We calculate the band gap and formation energy of 8 crystals of space group P-43m that contain tin with PBE, running CP2K 2026.2, and collect the results in this table. The calculations do not produce the mean atomic mass. We compute it from the formula. The band gaps here come from PBE, which usually gives smaller values than measurements do.

| crystal | mean atomic mass (u) | band gap (eV) | formation energy (eV/atom) |
|---|---|---|---|
| Cs4SnS4 | 86.5 | 1.998 | -0.9732 |
| K4SnS4 | 44.8 | 1.637 | -0.9465 |
| Rb4SnS4 | 65.4 | 1.756 | -0.9419 |
| Zr4Ni3PdSn4 | 93.5 | 0.302 | -0.6706 |
| Mg4CuAu3Sn4 | 102.2 | 0.000 | -0.3201 |
| Ge7Sn | 78.4 | 0.000 | 0.0339 |
| Ge4SnPb3 | 128.9 | 0.000 | 0.1857 |
| Zr3Ge4Sn | 85.4 | 0.000 | 0.2943 |

The formation energy and the band gap tend to move in opposite directions: a higher formation energy usually comes with a smaller band gap. Compare Rb4SnS4 with K4SnS4: Rb4SnS4 has a higher formation energy (-0.9419 eV/atom against -0.9465 eV/atom), and still its band gap is larger (1.756 eV against 1.637 eV). For the 3 crystals that contain sulfur, the band gap averages 1.797 eV, compared with 0.060 eV for the rest.